For 10 crystals that contain tantalum, we calculated the volume per atom, formation energy and density of states near the Fermi level with PBE, using VASP 6.6.1, and gathered the results in the table. Mean atomic masses need no calculations of this kind, since the formula fixes them.

```
crystal     structure  volume per atom (Å³)  formation energy (eV/atom)  DOS within 0.2 eV of the Fermi level (states/eV per atom)  mean atomic mass (u)
SrCaTa2O6      P4/mmm                 13.24                     -2.8231                                                      0.247                  58.6
Li2ScTaSe4       P2/m                 19.49                     -1.2001                                                      0.416                  69.5
ZrTa2N3         P-3m1                 11.19                     -1.1716                                                      0.381                  82.5
TaNbMoP3         P3m1                 15.47                     -0.8666                                                      0.406                  77.1
TaVP2            Pmm2                 14.72                     -0.8522                                                      0.258                  73.5
Ta2N         P6_3/mmc                 13.60                     -0.6842                                                      0.510                 125.3
TiTaRu2          Pmma                 15.30                     -0.5291                                                      0.685                 107.7
ZrTiTa2Si4       Pmm2                 16.20                     -0.3669                                                      0.534                  76.7
Ta3WSi4          Pmm2                 15.81                     -0.2123                                                      0.451                 104.9
TaSi3SnC3        Pmm2                 14.88                      0.2944                                                      0.348                  52.5
```

Of all the crystals here, TiTaRu2 has the highest density of states near the Fermi level (0.685 states/eV per atom) and SrCaTa2O6 the lowest (0.247 states/eV per atom). Here mean atomic mass and density of states near the Fermi level go hand in hand. Where the mean atomic mass is higher, the density of states near the Fermi level is usually higher too. ZrTa2N3 and Li2ScTaSe4 go against this trend. ZrTa2N3 has the higher mean atomic mass (82.5 u against 69.5 u), yet its density of states near the Fermi level is lower, at 0.381 states/eV per atom against 0.416 states/eV per atom.